**Computed lattice parameter a, density of states near the Fermi level and formation energy for crystals of space group P4/mmm**

The table below lists the lattice parameter a, density of states near the Fermi level and formation energy of 13 crystals of space group P4/mmm, all calculated with vdW-DF-cx in VASP 6.6.1.

```
crystal,a (Å),DOS within 0.2 eV of the Fermi level (states/eV per atom),formation energy (eV/atom)
AlGaIr2,3.014,0.408,-0.6653
TaAl2Ru3,3.066,0.354,-0.6439
CdSnS2,3.956,0.185,-0.5761
CdPbS2,4.026,0.150,-0.5686
AlGaNi2,2.893,0.424,-0.5455
AlGaCo2,2.841,0.599,-0.4864
AlGaRu2,2.991,0.825,-0.4559
TaRh6W,3.835,0.571,-0.4324
Mn2GaNiN,3.721,0.575,-0.3621
TaNb2Ru3,3.033,1.001,-0.2306
TaCo6W,3.573,0.930,-0.1999
TaAl6W,3.999,0.602,-0.0421
FePd,2.669,0.647,-0.0291
```

- If you sort the crystals by formation energy, the density of states near the Fermi level generally climbs along with it, if not at every single step.
- Not every crystal fits, though. CdPbS2 has a higher formation energy than AlGaIr2 (-0.5686 eV/atom against -0.6653 eV/atom), yet a lower density of states near the Fermi level (0.150 states/eV per atom against 0.408 states/eV per atom).
- FePd is a further exception. Its formation energy is higher than that of TaNb2Ru3 (-0.0291 eV/atom against -0.2306 eV/atom), yet its density of states near the Fermi level is lower than that of TaNb2Ru3 (0.647 states/eV per atom against 1.001 states/eV per atom).